Worked example: band gap, electron affinity and ionisation energy of films with (110) faces

The table below lists the band gap, electron affinity and ionisation energy of 14 films with (110) faces, all calculated with HSE06 in VASP. Before these calculations, the structures were relaxed with a different method, PBEsol.

```
crystal           crystal structure                     film  band gap (eV)  electron affinity (eV)  ionisation energy (eV)
YVO4(110)                  I4_1/amd                    7.5 Å           4.25                   4.297                   8.542
BN(110)                 zinc blende                    7.6 Å           3.88                   3.622                   7.503
BiVO4(110)                 I4_1/amd                   10.3 Å           3.74                   4.773                   8.518
CdCN2(110)                    I-42d                    3.4 Å           3.70                   2.419                   6.123
NiWO4(110)                     P2/c                    7.1 Å           3.39                   5.334                   8.722
Th5Si5S4O16(110)                  –   13 Å, S at the surface           3.28                   3.231                   6.514
Cs2PtI2Br4(110)                   –    8 Å, I at the surface           1.75                   4.547                   6.295
GaAs(110)               zinc blende                    8.0 Å           1.67                   3.694                   5.361
AlSb(110)               zinc blende                   13.1 Å           1.24                   4.036                   5.276
GaSb(110)               zinc blende                   13.0 Å           1.08                   3.770                   4.854
AlP(110)                zinc blende                    5.8 Å           1.04                   5.025                   6.067
TiPtSn2Te8(110)                   –  11 Å, Ti at the surface           0.86                   4.521                   5.377
TiC(110)                zinc blende                   11.6 Å           0.80                   3.080                   3.876
ScPdSb(110)            half-Heusler                    8.9 Å           0.45                   3.463                   3.913
```

Of the crystals in the table, NiWO4(110) has the highest ionisation energy, 8.722 eV, and TiC(110) the lowest, 3.876 eV. Crystals with a higher ionisation energy mostly have a larger band gap as well. Not every pair follows this. Although NiWO4(110) has a higher ionisation energy than BN(110) (8.722 eV against 7.503 eV), its band gap is smaller (3.39 eV against 3.88 eV). With ionisation energies of 6.123 eV and 6.067 eV, CdCN2(110) and AlP(110) are close in ionisation energy, but their band gaps (3.70 eV and 1.04 eV) are not. Averaged over the 4 crystals that contain oxygen, the ionisation energy is 8.074 eV, against 5.465 eV for the remaining crystals.